## Computed work function and density of states near the Fermi level in a set of films that contain molybdenum

Listed here are 11 films that contain molybdenum together with their work function and density of states near the Fermi level. The values were computed with SCAN in GPAW 26.7.0. The structures used were those relaxed previously with PBEsol, a separate method.

```
crystal           crystal structure                     film  work function (eV)  DOS within 0.2 eV of the Fermi level (states/eV per atom)
WMoSi2Ge2(100)                    –   8 Å, Ge at the surface                 4.6                                                       0.42
Ag2Pt4Mo3(001)                    –  12 Å, Ag at the surface                 4.7                                                       0.71
TaMoSi2GeC(100)                   –    8 Å, C at the surface                 4.6                                                       0.45
WMo(010)                          –   9 Å, Mo at the surface                 4.8                                                       0.77
Pt2Mo(001)                        –  12 Å, Pt at the surface                 5.6                                                       0.77
IrMo(11-20)                 WC type                    8.3 Å                 4.6                                                       1.01
TaW2Mo(010)                       –   9 Å, Ta at the surface                 4.8                                                       0.62
IrMoO5(110)                    Amm2                    6.8 Å                 6.5                                                       0.29
TiTaMoSi2Ge(100)                  –   8 Å, Ti at the surface                 3.4                                                       0.60
W2MoSi6(100)                      –  12 Å, Si at the surface                 4.8                                                       0.29
W2MoSi5As(100)                    –  12 Å, As at the surface                 4.5                                                       0.38
```

A plot of the density of states near the Fermi level against the work function for these crystals would show no clear trend. A mean density of states near the Fermi level of 0.43 states/eV per atom is found for the 5 crystals that contain silicon, and one of 0.69 states/eV per atom for the others.